**Crystals of four elements compared by mean nearest-neighbour distance and formation energy**

For 11 crystals of four elements, the table gives mean nearest-neighbour distance and formation energy as calculated with revPBE in SIESTA. Mean atomic masses are taken from the formula and are not results of the calculations. Whether every crystal here can actually be made is not shown by these calculations. Some are known only on paper.

```
crystal              mean nearest-neighbour distance (Å)  formation energy (eV/atom)  mean atomic mass (u)
Zn5Te2Se2S (R3m)                                  2.5081                     −0.5779                 77.21
Al2Ni2CuIr (P-4m2)                                2.4757                     −0.0990                 71.19
Co3PdSi3Ge (Pm)                                   2.3311                     −0.3713                 55.01
AlIn4As2N3 (R3m)                                  2.2671                      0.0261                 67.81
TiSnPb2O6 (Fm-3m)                                 2.1744                     −1.7717                 67.70
ZrTi2Pb3O9 (P4/mmm)                               2.1608                     −2.3401                 63.50
Na2LiSbO4 (P-6m2)                                 2.1217                     −1.1686                 29.83
Na2LiNbO4 (P-6m2)                                 2.0666                     −1.8054                 26.23
Li2AlAgN2 (Pmn2_1)                                2.0253                     −0.3909                 29.46
SrTi2PbO6 (Amm2)                                  2.0087                     −2.7023                 48.65
Li2NbSbO6 (R3)                                    1.9981                     −1.9195                 32.45
```

On the whole, the crystals with a larger mean nearest-neighbour distance are also those with a higher formation energy, with some exceptions. Compare Zn5Te2Se2S with AlIn4As2N3: Zn5Te2Se2S has the larger mean nearest-neighbour distance, 2.5081 Å against 2.2671 Å, and still its formation energy (−0.5779 eV/atom) is lower than that of AlIn4As2N3 (0.0261 eV/atom). At the top of the range, AlIn4As2N3 reaches a formation energy of 0.0261 eV/atom. At the bottom stands SrTi2PbO6 with −2.7023 eV/atom. The 6 crystals that contain oxygen have a mean formation energy of −1.9513 eV/atom, the others one of −0.2826 eV/atom. The mean nearest-neighbour distance hardly separates Li2AlAgN2 (2.0253 Å) from SrTi2PbO6 (2.0087 Å). Their formation energy, however, does: −0.3909 eV/atom for Li2AlAgN2 and −2.7023 eV/atom for SrTi2PbO6.